### Calculated Young's modulus, elastic constant C44 and elastic constant C12 of crystals that contain titanium

The table below lists the Young's modulus, elastic constant C44 and elastic constant C12 of 14 crystals that contain titanium, as calculated with MACE-MPA-0 in MACE.

```
crystal           structure  Young's modulus (GPa)  C44 (GPa)  C12 (GPa)
MgTiGeSnO6               R3                  131.9      38.30      103.7
Sc6TiTe2              P-62m                   63.5      41.22       41.1
TiRuTe         half-Heusler                  137.9      52.12      141.1
TiTaRu2              P4/mmm                  162.2      66.96      159.6
TiB               rock salt                  255.3      69.35       77.3
TiCu                 P4/mmm                   91.2      74.24      101.7
Sr2ZrTiO6            P4/mmm                  236.2      82.95      111.9
Ti2MnAl2FeCu2         P-4m2                  156.6      87.22       51.4
Ti5Ir3               P4/mmm                  194.3      90.09      181.4
TiAlCoRh               P4mm                  203.0      92.17      170.7
Ti7Al4Cu3              P4mm                  142.3      93.24       78.8
Ti2AsC                 R-3m                  207.9      94.31      114.0
EuTi2PbO6            P4/mmm                  245.2      97.21      116.8
TiFeNi3Pt3            P-4m2                  256.3     118.81      175.0
```

A higher Young's modulus was usually found in the crystals whose elastic constant C44 was higher. This tendency did not hold for Ti7Al4Cu3 and TiB. Although Ti7Al4Cu3 had the higher elastic constant C44 (93.24 GPa against 69.35 GPa), its Young's modulus of 142.3 GPa was lower than the 255.3 GPa of TiB. The Young's modulus ranged from 63.5 GPa for Sc6TiTe2 to 256.3 GPa for TiFeNi3Pt3.